Here are 9 point defects in crystals that contain arsenic with their distance to the site's neighbours and change in volume per atom. The values come from PET-MAD-S 1.6 calculations run in UPET 0.3.1.

| crystal | crystal structure | defect | mean distance to neighbours (Å) | change in volume (%) |
|---|---|---|---|---|
| Ga3In3As4P2 | C222 | N-doped, cell of 24 atoms | 2.169 | −4.114 |
| SrCu4As2 | R-3m | 12.5% S | 2.425 | −0.515 |
| In3AsP2 | P3m1 | 16.7% Zn | 2.469 | −3.973 |
| OsAsP | Pmn2_1 | Ge-doped, cell of 24 atoms | 2.493 | 0.080 |
| AlNi2As | Pmn2_1 | 12.5% Zn, −0.8% biaxial strain in the (001) plane | 2.562 | 0.121 |
| Al5AsP4 | I-4m2 | Sb-doped, cell of 30 atoms | 2.578 | 2.529 |
| Ga3In2As5 | R3m | 6.67% Bi | 2.746 | 2.196 |
| Mg2AsH | P4/mmm | Ge-doped, cell of 32 atoms | 2.762 | 0.463 |
| Sr2AsH | P4/mmm | Te-doped, −1% biaxial strain in the (001) plane, cell of 32 atoms | 3.408 | 1.052 |

There is a rough trend. A larger distance to the site's neighbours usually comes with a larger change in volume per atom. Ge-doped Mg2AsH and Sb-doped Al5AsP4 go against this. Ge-doped Mg2AsH has the larger distance to the site's neighbours of the two (2.762 Å against 2.578 Å), yet its change in volume per atom is smaller: 0.463 % against 2.529 %.